## Results for sheets that contain arsenic: layer spacing, energy above the bulk and mean nearest-neighbour distance

The table lists the layer spacing, energy above the bulk and mean nearest-neighbour distance of 7 sheets that contain arsenic, calculated with MACE-MPA-0+D3(BJ) in MACE.

```
crystal     layer spacing (Å)  energy above the bulk (J/m²)  mean nearest-neighbour distance (Å)
Sb4AsTe4Br               9.86                          0.43                               2.9118
GePbAs2                  6.57                          0.65                               2.5927
Cd2AsPSe6                6.71                          0.35                               2.3854
As2S3                    4.77                          0.34                               2.2881
TiZnAs2S8                5.95                          0.35                               2.2173
BiAsN2F2                 6.42                          0.43                               1.8407
VAsO5                    5.15                          0.33                               1.7285
```

Sb4AsTe4Br had the largest layer spacing, 9.86 Å, and As2S3 the smallest, 4.77 Å. As a tendency, crystals with a larger layer spacing also showed a larger mean nearest-neighbour distance. A counterexample was BiAsN2F2 compared with As2S3. Its layer spacing of 6.42 Å exceeded the 4.77 Å of As2S3, but its mean nearest-neighbour distance of 1.8407 Å was smaller than the 2.2881 Å of As2S3.